# Computed change in volume per atom and maximum gap near the Fermi level of mercury-doped crystals

The table lists 16 mercury-doped crystals with their change in volume per atom and maximum gap near the Fermi level. All values were calculated with r2SCAN in the unnamed code.

```
crystal      crystal structure                                                               defect  change in volume (%)  max. gap near the Fermi level (eV)
CdAg2SnSeS3                 Cm                                           Hg-doped, cell of 32 atoms                  1.46                                 0.3
Zn2Cd2SeS3                 R3m                                           Hg-doped, cell of 48 atoms                  0.10                                 0.9
ZnCdSi2As4                 I-4                                           Hg-doped, cell of 64 atoms                  0.71                                 1.2
Cd2Si2As3P                  C2                                           Hg-doped, cell of 32 atoms                  0.03                                 1.2
Zn4CdTe4Se                Imm2                                           Hg-doped, cell of 50 atoms                  0.05                                 1.4
AlAgTe2                  I-42d                                           Hg-doped, cell of 32 atoms                  0.99                                 1.5
ZnSiP2                   I-42d                                           Hg-doped, cell of 40 atoms                  1.14                                 1.6
ZnTe                  wurtzite                                           Hg-doped, cell of 36 atoms                  1.22                                 1.6
GaAlP2                    P3m1                                           Hg-doped, cell of 36 atoms                  1.00                                 1.7
ZnS                     P6_3mc                                           Hg-doped, cell of 32 atoms                  1.84                                 2.4
NbAlO4                    Pbcn                                           Hg-doped, cell of 48 atoms                  2.97                                 2.4
Mg2ZnSe2S               Cmc2_1                                           Hg-doped, cell of 48 atoms                  1.14                                 2.9
LiTaO3                     R3c                                           Hg-doped, cell of 70 atoms                  2.68                                 3.2
Li2ZrTeO6                   R3                                           Hg-doped, cell of 40 atoms                  4.36                                 3.3
AlGaO3                     R32                                           Hg-doped, cell of 40 atoms                  3.69                                 3.3
LiGeBO4                    I-4  Hg-doped, −1.2% biaxial strain in the (001) plane, cell of 56 atoms                  2.45                                 3.6
```

The maximum gap near the Fermi level and the change in volume per atom tend to rise together. Where the maximum gap near the Fermi level is larger, the change in volume per atom is mostly larger too. Compare Hg-doped AlAgTe2 and Hg-doped CdAg2SnSeS3. The maximum gap near the Fermi level of Hg-doped AlAgTe2 is larger, at 1.5 eV against 0.3 eV. Yet its change in volume per atom is smaller: 0.99 % against 1.46 %. Of the crystals listed, 3 contain lithium. Their mean maximum gap near the Fermi level is 3.4 eV. The mean for the remainder is 1.7 eV.